# Calculated mean nearest-neighbour distance and density of crystals that contain calcium

We calculated the mean nearest-neighbour distance and density of 11 crystals that contain calcium with SevenNet-0+D3(BJ), using SevenNet 0.13.0, and the results are listed below. The mean atomic mass in the table is not a calculated result. It follows directly from the formula.

```
crystal    structure  mean nearest-neighbour distance (Å)  mean atomic mass (u)  density (g/cm³)
Ca4BiSbO        I4mm                               2.6621                 72.44             4.76
CaZrI2O2        P4mm                               2.5252                 69.52             5.33
CaBr2         rutile                               2.8837                 66.63             3.33
BaCaS2          R-3m                               2.9530                 60.38             3.69
Ca4SbPO         I4mm                               2.5482                 47.01             3.36
Ca6SiGeO2     P4/mmm                               2.5239                 37.32             3.05
Ca2Si           Pnma                               3.0024                 36.08             2.28
Ca3SiO          Imma                               2.4875                 32.86             2.69
Ca3SiO         Pm-3m                               2.5209                 32.86             2.70
CaC2          I4/mmm                               1.6901                 21.37             2.27
CaH2O2         P-3m1                               1.2521                 14.82             2.32
```

- Ca2Si comes out on top in mean nearest-neighbour distance, at 3.0024 Å, while CaH2O2 sits at the bottom with 1.2521 Å.
- Crystals with a higher mean atomic mass tend to have a larger mean nearest-neighbour distance as well, though not in every case.
- Compare CaZrI2O2 with Ca2Si: CaZrI2O2 has a higher mean atomic mass (69.52 u versus 36.08 u), and still its mean nearest-neighbour distance of 2.5252 Å is smaller than the 3.0024 Å of Ca2Si.